## Formation energy, mean nearest-neighbour distance, minimum optical phonon frequency and maximum zone-centre phonon frequency without LO shift of crystals of space group I4/m

The table lists 7 crystals of space group I4/m with their formation energy, mean nearest-neighbour distance, minimum optical phonon frequency and maximum zone-centre phonon frequency without LO shift. All values were calculated with MACE-MPA-0 in MACE.

| crystal | formation energy (eV/atom) | mean nearest-neighbour distance (Å) | min. optical phonon at Γ (cm⁻¹) | max. phonon at Γ, no LO shift (cm⁻¹) |
|---|---|---|---|---|
| Sr2PtSeO6 | −1.64 | 2.1516 | −177.69 | 520.8 |
| Sc4AlN5 | −1.74 | 2.1703 | 102.19 | 571.1 |
| TiRuPb2O6 | −1.78 | 2.1298 | −30.89 | 705.3 |
| Ca2NbBiO6 | −2.48 | 2.1410 | −189.81 | 753.0 |
| Ba2NbSnO6 | −2.60 | 2.2506 | 48.48 | 410.0 |
| Sr2TiNbO6 | −3.12 | 2.1361 | −28.66 | 704.0 |
| Ca2ScTaO6 | −3.33 | 2.1001 | −152.82 | 821.3 |

Compare the maximum zone-centre phonon frequency without LO shift with the mean nearest-neighbour distance. In most cases the crystal whose maximum zone-centre phonon frequency without LO shift is higher has the smaller mean nearest-neighbour distance. Compare Sc4AlN5 and Sr2PtSeO6. Sc4AlN5 has the higher maximum zone-centre phonon frequency without LO shift, 571.1 cm⁻¹ against 520.8 cm⁻¹. But its mean nearest-neighbour distance, 2.1703 Å, is larger than the 2.1516 Å of Sr2PtSeO6. Of all the crystals here, Ba2NbSnO6 has the largest mean nearest-neighbour distance: 2.2506 Å. At the other end sits Ca2ScTaO6, with 2.1001 Å. Read the minus signs with care. A negative entry here is an imaginary frequency, and it tells us that the structure is unstable as it stands.